For 15 films with (11-20) faces, the electron affinity, minimum direct gap and surface energy were calculated with PBE, using SIESTA 5.4.2, and are listed below.

```
crystal         crystal structure    film  electron affinity (eV)  minimum direct gap (eV)  surface energy (J/m²)
SiSnC2(11-20)                 R3m  10.0 Å                     4.5                      0.6                  1.857
GaInAs2(11-20)                R3m   4.2 Å                     3.4                      1.9                  0.396
Al2AsP(11-20)                 R3m  13.9 Å                     4.4                      1.3                  0.824
GaAuTe2(11-20)                R3m   6.8 Å                     4.5                      0.3                  0.151
CdPb3S4(11-20)               R-3m   8.3 Å                     3.2                      1.7                  0.301
PdTeSe(11-20)                P3m1   4.0 Å                     4.1                      0.8                  0.438
LaLuO3(11-20)                P3m1   5.6 Å                     0.8                      3.3                  1.245
CdZnS2(11-20)                 R3m  11.8 Å                     4.0                      2.0                  0.404
Y2Se2S(11-20)               P-6m2   4.4 Å                     3.8                      0.9                  0.574
AlInAsP(11-20)                R3m   4.1 Å                     3.5                      2.0                  0.477
GaP(11-20)               wurtzite   9.7 Å                     3.8                      1.9                  0.673
In2SbP(11-20)                 R3m   8.9 Å                     3.8                      0.9                  0.378
LiCuS(11-20)             P6_3/mmc   5.8 Å                     3.3                      2.2                  0.635
LiTaO3(11-20)                 R3c   5.2 Å                     2.3                      3.8                  1.057
CuScO2(11-20)            P6_3/mmc   8.1 Å                     2.0                      2.2                  1.102
```

Ordering the crystals by electron affinity shows that the minimum direct gap is generally smaller where the electron affinity is larger. Compared with CdPb3S4(11-20), CdZnS2(11-20) has a larger electron affinity (4.0 eV against 3.2 eV) but a minimum direct gap that is larger (2.0 eV against 1.7 eV). This pair runs against the tendency. For the 3 crystals that contain oxygen, the mean electron affinity is 1.7 eV. The remaining entries average 3.9 eV.